Listed here are linear thermal expansion coefficient at 300 K, entropy at 298 K, minimum optical phonon frequency and Grüneisen parameter for 15 crystals of two elements. The values were obtained from calculations with r2SCAN in VASP.

```
crystal  structure  linear thermal expansion at 300 K (×10⁻⁶/K)  entropy at 298 K (J/(K·mol of atoms))  min. optical phonon at Γ (cm⁻¹)  Grüneisen parameter at 300 K
InAs     NiAs type                                           19                                   44.5                               68                         2.300
BaH2          Pnma                                           15                                   19.1                               59                         0.999
BaSi2       P4_332                                           11                                   32.0                               59                         1.313
Al3Pt5        Cmmm                                           11                                   35.4                               42                         2.671
VGa         P4/mmm                                           10                                   28.6                              181                         1.702
HfS2         Fd-3m                                            9                                   29.6                               52                         0.810
NbPt          Pmma                                            8                                   36.0                               84                         2.394
TiMo          Cmmm                                            8                                   30.7                              169                         1.720
TaPt          Pmma                                            8                                   39.2                               56                         2.458
GaSb          R-3m                                            8                                   38.1                               36                         0.875
CrSi2       P6_222                                            7                                   16.9                              211                         1.669
MoSi2       P6_222                                            7                                   19.9                              199                         1.750
MoP        WC type                                            5                                   20.6                              396                         1.493
ZrB2        P6/mmm                                            5                                   11.8                              454                         1.362
Si7Ge         Amm2                                            3                                   20.1                               92                         0.538
```

- Crystals with a higher entropy at 298 K mostly have a lower minimum optical phonon frequency.
- Not all crystals follow this pattern. For TiMo, the entropy at 298 K is 30.7 J/(K·mol of atoms) and thus higher than the 19.1 J/(K·mol of atoms) of BaH2, while the minimum optical phonon frequency of TiMo (169 cm⁻¹) is higher than that of BaH2 (59 cm⁻¹).
- Of the listed crystals, ZrB2 has the highest minimum optical phonon frequency, at 454 cm⁻¹, and GaSb the lowest, at 36 cm⁻¹.
- Among the listed crystals, 3 contain molybdenum. Their mean minimum optical phonon frequency is 255 cm⁻¹, compared with 116 cm⁻¹ for the rest.